I calculated the lattice parameter a and density of 17 crystals with the rock-salt structure with PBEsol+D3(BJ), using the unnamed plane-wave code, and the table lists the results. Unlike the other columns, the mean atomic mass comes from the formula and not from any calculation.

\begin{tabular}{lrrr}
\hline
crystal & a (Å) & density (g/cm³) & mean atomic mass (u) \\
\hline
LaSb & 6.3673 & 6.71 & 130.34 \\
PbS & 5.8309 & 8.02 & 119.63 \\
InTe & 6.0762 & 7.18 & 121.21 \\
PbSe & 6.0222 & 8.70 & 143.09 \\
PbTe & 6.3495 & 8.69 & 167.40 \\
BaS & 6.2579 & 4.59 & 84.70 \\
SnSb & 6.0046 & 7.38 & 120.23 \\
LiCl & 4.9729 & 2.29 & 21.20 \\
CsBr & 7.0652 & 4.01 & 106.41 \\
ZrS & 5.1105 & 6.14 & 61.64 \\
TaC & 4.4091 & 14.96 & 96.48 \\
LaBi & 6.4648 & 8.55 & 173.94 \\
ScAs & 5.3396 & 5.23 & 59.94 \\
HfN & 4.4728 & 14.28 & 96.25 \\
ScS & 5.0847 & 3.89 & 38.51 \\
HgS & 5.3894 & 9.87 & 116.33 \\
FeO & 4.2255 & 6.33 & 35.92 \\
\hline
\end{tabular}

Where one crystal has a higher mean atomic mass than another, its lattice parameter a is usually larger too. Compare PbSe and CsBr. Although the mean atomic mass of PbSe (143.09 u) is higher than that of CsBr (106.41 u), the lattice parameter a of PbSe (6.0222 Å) is smaller than that of CsBr (7.0652 Å). In the series PbS 5.8309 Å, PbSe 6.0222 Å, PbTe 6.3495 Å a single element is replaced by the next one down its group each time, and each replacement raises the lattice parameter a.